Density, formation energy and volume per atom in crystals that contain arsenic

This table gives calculated density, formation energy and volume per atom of 7 crystals that contain arsenic. The calculations were done with PET-OMat-S in UPET.

```
crystal,structure,density (g/cm³),formation energy (eV/atom),volume per atom (Å³)
Cu2Ru2SbAs,P4mm,8.850,-0.0267,16.447
Al5InAs2P4,Cm,3.210,-0.4999,22.564
Al5Ga2InAs6P2,Pm,3.973,-0.4332,23.526
Al3In3SbAs2P3,Pm,4.251,-0.3231,25.711
Ga3Sb2As4P,R3m,4.696,-0.0410,27.698
AlIn4Sb2As3,Cm,5.140,-0.1972,30.835
CsRb4Ca2As3,I4/mmm,3.396,-0.5319,38.126
```

The highest density belongs to Cu2Ru2SbAs with 8.850 g/cm³, the lowest density to Al5InAs2P4 with 3.210 g/cm³. A higher density tends to come with a higher formation energy. Compare AlIn4Sb2As3 and Ga3Sb2As4P. With 5.140 g/cm³, the density of AlIn4Sb2As3 is higher than the 4.696 g/cm³ of Ga3Sb2As4P, yet its formation energy, -0.1972 eV/atom, is lower than -0.0410 eV/atom. A mean density of 5.734 g/cm³ holds for the 4 crystals that contain antimony. The rest average 3.526 g/cm³.